Using Quantum ESPRESSO with PBEsol, we computed the mean nearest-neighbour distance and effective hole mass of 12 crystals of space group I4/mmm that contain fluorine, and the table reports the results.

\begin{tabular}{lrr}
\hline
crystal & mean nearest-neighbour distance (Å) & hole mass (mₑ) \\
\hline
Ag3Cl2F & 2.4281 & 0.711 \\
K2HgCl2F2 & 2.3910 & 0.536 \\
Ba3Y2O5F2 & 2.3752 & 1.088 \\
Rb2HgF4 & 2.3747 & 0.842 \\
K2CdCl2F2 & 2.3586 & 0.704 \\
Zn2CdBr4F2 & 2.3210 & 0.883 \\
Ba3Sc2O5F2 & 2.2776 & 1.838 \\
Mg3Br4F2 & 2.2585 & 1.340 \\
Mg2CdPbF8 & 2.2489 & 2.562 \\
K2ZnCl2F2 & 2.2424 & 0.868 \\
ScAlTl2F8 & 2.0401 & 1.466 \\
Na2MgF4 & 2.0202 & 3.396 \\
\hline
\end{tabular}

- Among these crystals, Na2MgF4 has the largest effective hole mass, 3.396 mₑ, and K2HgCl2F2 the smallest, 0.536 mₑ.
- The mean nearest-neighbour distance and the effective hole mass broadly move in opposite directions: a larger mean nearest-neighbour distance usually goes with a smaller effective hole mass.
- Compared with K2ZnCl2F2, Ba3Sc2O5F2 has a larger mean nearest-neighbour distance (2.2776 Å versus 2.2424 Å) but an effective hole mass that is larger (1.838 mₑ versus 0.868 mₑ), contrary to the general tendency.
- Ba3Y2O5F2 and K2CdCl2F2 also depart from the trend. Although Ba3Y2O5F2 has the larger mean nearest-neighbour distance of the two, 2.3752 Å compared with 2.3586 Å, its effective hole mass is larger, 1.088 mₑ against 0.704 mₑ.
- Averaged over the 3 crystals that contain magnesium, the effective hole mass is 2.433 mₑ. For the remaining crystals, the average is 0.993 mₑ.
- In the series K2ZnCl2F2 0.868 mₑ, K2CdCl2F2 0.704 mₑ, K2HgCl2F2 0.536 mₑ, only one element changes, moving down a group of the periodic table, and the effective hole mass falls at each step.